# Computed Young's modulus and bulk modulus for crystals that contain yttrium

This table brings together 11 crystals that contain yttrium and reports their Young's modulus and bulk modulus, which we compute with SevenNet-0 in SevenNet.

```
crystal           Young's modulus (GPa)  bulk modulus (GPa)
Y2Al8Co (P4/mmm)                     86                  79
La2LuYO6 (Pm)                        93                  82
LaYNb2O8 (C2)                       101                 109
Y4P3S (Pm-3m)                       115                  92
YRu2ReSi2 (Cmmm)                    135                 186
YFeNi3Pt (P-6m2)                    138                 152
LuYO2F2 (R3m)                       164                 136
Y2Sc2AlInN6 (C2)                    209                 176
YAlO3 (Imma)                        224                 182
GdY3Al4O12 (Pm)                     248                 184
YSc2N3 (Immm)                       268                 199
```

Crystals with a higher bulk modulus tend to have a higher Young's modulus as well. One exception involves YRu2ReSi2 and Y2Sc2AlInN6. Although YRu2ReSi2 has the higher bulk modulus, with 186 GPa against 176 GPa, its Young's modulus of 135 GPa is lower than that of Y2Sc2AlInN6, 209 GPa. For YRu2ReSi2 the bulk modulus is 186 GPa and for GdY3Al4O12 it is 184 GPa, almost the same, but the Young's modulus reaches 135 GPa and 248 GPa respectively.